# Computed change in volume per atom and distance to the site's neighbours across point defects in crystals that contain tin

Calculations with PET-OMat-S in UPET 0.3.1 give the change in volume per atom and distance to the site's neighbours shown here. The set holds 14 point defects in crystals that contain tin.

```
crystal     crystal structure                                            defect  change in volume (%)  mean distance to neighbours (Å)
SnO2                 I4_1/amd                         P-doped, cell of 30 atoms                 4.294                           2.4598
SnC               zinc blende                        Ge-doped, cell of 32 atoms                 4.178                           2.4931
Si2Ge3SnN8               Imm2                        Al-doped, cell of 28 atoms                 1.273                           2.0128
Sn2Pb3S5                 C2/m                        Se-doped, cell of 30 atoms                 1.142                           3.0357
Si3Ge3Sn2                  Cm                                          8.33% As                 1.095                           2.6253
Co3Sn2S2                 R-3m                        Se-doped, cell of 28 atoms                 0.857                           2.2880
Si2Sn                   I-4m2                                             5% As                 0.788                           2.5294
AuSn2                    Pbca                        Sb-doped, cell of 24 atoms                 0.200                           2.8809
Nb2SnC               P6_3/mmc                                           12.5% N                -0.130                           2.2098
ZrHfSn                  P-62m                        Nb-doped, cell of 27 atoms                -0.624                           2.8272
SnPb3Se4                 R-3m                        Na-doped, cell of 32 atoms                -1.121                           3.0813
Ge3Sn                   P-3m1                         P-doped, cell of 32 atoms                -1.609                           2.5402
Si3Ge4Sn                 Amm2                         C-doped, cell of 32 atoms                -4.199                           2.1034
Si7Sn                     R3m  14.3% Co, +1% biaxial strain in the (0001) plane               -11.786                           2.3564
```

No clear link between change in volume per atom and distance to the site's neighbours appears here. The largest distance to the site's neighbours belongs to Na-doped SnPb3Se4 (3.0813 Å). The smallest distance to the site's neighbours belongs to Al-doped Si2Ge3SnN8 (2.0128 Å). The 5 crystals that contain silicon have a mean distance to the site's neighbours of 2.3255 Å. The others average 2.6462 Å.